## Results for crystals of three elements: density of states near the Fermi level and minimum optical phonon frequency

Below are 9 crystals of three elements with their density of states near the Fermi level and minimum optical phonon frequency, as calculated in CP2K with LDA.

| crystal | DOS within 0.2 eV of the Fermi level (states/eV per atom) | min. optical phonon at Γ (cm⁻¹) |
|---|---|---|
| TlCuTe2 (I-42d) | 0.1 | 38.38 |
| Si5Sn2Pb (Cmm2) | 0.0 | 50.46 |
| ZnNiCu2 (P4/mmm) | 0.3 | 170.64 |
| GePb6C (Pm) | 0.4 | 18.03 |
| NiCu2Hg (P4/mmm) | 0.3 | 106.61 |
| ZnNi3C (Pm-3m) | 0.8 | 147.78 |
| VAlFe2 (Heusler) | 0.1 | 244.37 |
| FeNiSb (half-Heusler) | 1.8 | 174.14 |
| InSnTe2 (P4/mmm) | 0.4 | 34.87 |

We see no clear connection between the density of states near the Fermi level and the minimum optical phonon frequency here. If we split the table, the 4 crystals that contain nickel average 0.8 states/eV per atom in density of states near the Fermi level, and the remaining ones 0.2 states/eV per atom. FeNiSb comes out with the highest density of states near the Fermi level, at 1.8 states/eV per atom, while Si5Sn2Pb has the lowest density of states near the Fermi level, at 0.0 states/eV per atom.